Young's modulus, elastic constant C44 and Debye temperature computed for a set of crystals of three elements

Below are the Young's modulus, elastic constant C44 and Debye temperature of 16 crystals of three elements. They were calculated with MACE 0.3.16, using MACE-MPA-0.

```json
[
  {"crystal": "TiSi5N8", "structure": "R-3m", "Young's modulus (GPa)": 518, "C44 (GPa)": 203.86, "elastic Debye temperature (K)": 1163.3},
  {"crystal": "Al3GaO6", "structure": "R3", "Young's modulus (GPa)": 324, "C44 (GPa)": 116.55, "elastic Debye temperature (K)": 845.5},
  {"crystal": "CaNiO2", "structure": "R-3m", "Young's modulus (GPa)": 222, "C44 (GPa)": 87.25, "elastic Debye temperature (K)": 635.3},
  {"crystal": "ZrVN2", "structure": "P4/mmm", "Young's modulus (GPa)": 264, "C44 (GPa)": 81.99, "elastic Debye temperature (K)": 590.6},
  {"crystal": "Cr2AlCo", "structure": "F-43m", "Young's modulus (GPa)": 208, "C44 (GPa)": 98.58, "elastic Debye temperature (K)": 511.7},
  {"crystal": "HgGeO3", "structure": "R-3c", "Young's modulus (GPa)": 201, "C44 (GPa)": 61.41, "elastic Debye temperature (K)": 424.0},
  {"crystal": "GeSn6C5", "structure": "P31m", "Young's modulus (GPa)": 114, "C44 (GPa)": 38.58, "elastic Debye temperature (K)": 328.1},
  {"crystal": "AlPS4", "structure": "I-4", "Young's modulus (GPa)": 39, "C44 (GPa)": 22.25, "elastic Debye temperature (K)": 310.3},
  {"crystal": "Hf6CO", "structure": "P312", "Young's modulus (GPa)": 163, "C44 (GPa)": 59.26, "elastic Debye temperature (K)": 281.1},
  {"crystal": "Y3Zn2Ag", "structure": "P4/mmm", "Young's modulus (GPa)": 82, "C44 (GPa)": 40.85, "elastic Debye temperature (K)": 268.6},
  {"crystal": "LuInO3", "structure": "P3m1", "Young's modulus (GPa)": 83, "C44 (GPa)": 70.40, "elastic Debye temperature (K)": 263.5},
  {"crystal": "AlGa2Sb3", "structure": "P3m1", "Young's modulus (GPa)": 66, "C44 (GPa)": 22.11, "elastic Debye temperature (K)": 243.5},
  {"crystal": "Be4InAu3", "structure": "R3", "Young's modulus (GPa)": 82, "C44 (GPa)": 33.21, "elastic Debye temperature (K)": 227.4},
  {"crystal": "VRuGe2", "structure": "Heusler", "Young's modulus (GPa)": 55, "C44 (GPa)": 8.25, "elastic Debye temperature (K)": 207.0},
  {"crystal": "NiReSb", "structure": "half-Heusler", "Young's modulus (GPa)": 74, "C44 (GPa)": 21.68, "elastic Debye temperature (K)": 194.1},
  {"crystal": "Rb5Sr2As3", "structure": "I4/mmm", "Young's modulus (GPa)": 25, "C44 (GPa)": 8.41, "elastic Debye temperature (K)": 163.0}
]
```

Crystals with a higher elastic constant C44 mostly had a higher Young's modulus as well. Cr2AlCo was an exception when compared with ZrVN2. Its elastic constant C44 was higher, 98.58 GPa against 81.99 GPa, and yet its Young's modulus was lower, 208 GPa against 264 GPa. At 203.86 GPa, TiSi5N8 showed the highest elastic constant C44 of the table. VRuGe2 showed the lowest elastic constant C44, at 8.25 GPa.